The table below lists the band gap and minimum optical phonon frequency of 8 crystals of space group P-4m2, all calculated with PBE+D3(BJ) in GPAW 26.7.0.

```
crystal  band gap (eV)  min. optical phonon at Γ (cm⁻¹)
In2SbP             0.0                            44.75
InCuSe2            0.0                            46.63
AlGaBi2            0.0                            31.65
GaAlSb2            0.5                            54.54
InBN2              0.8                           243.56
GaAlAs2            1.1                            80.73
Zn2SeS             1.6                            75.25
CdHgCl4            2.0                            13.48
```

Of the crystals in the table, 3 contain indium. Their mean band gap is 0.3 eV, against 1.0 eV for the others. Knowing the minimum optical phonon frequency of a crystal here tells us little about its band gap. Band gaps calculated with PBE+D3(BJ) are usually smaller than measured ones.